Using GPAW, the density of states near the Fermi level and work function of 6 films with (0001) faces were calculated with rSCAN. The results are set out in the table below. All structures had first been relaxed with PBEsol, and the calculations were then done on them.

```
crystal,crystal structure,film,DOS within 0.2 eV of the Fermi level (states/eV per atom),work function (eV)
Co(0001),hcp,17.8 Å,0.71,5.103
Pt2Si3(0001),P6_3/mmc,12.0 Å,0.29,4.397
Au(0001),hcp,12.0 Å,0.30,5.311
MgTl2(0001),–,"7 Å, Tl at the surface",0.40,3.719
In(0001),P6_3/mmc,8.1 Å,0.47,4.052
NbGe2(0001),P6_222,9.0 Å,0.79,4.279
```

Ordering the crystals by work function does not bring any evident order to their density of states near the Fermi level. The density of states near the Fermi level ranges from 0.29 states/eV per atom for Pt2Si3(0001) to 0.79 states/eV per atom for NbGe2(0001).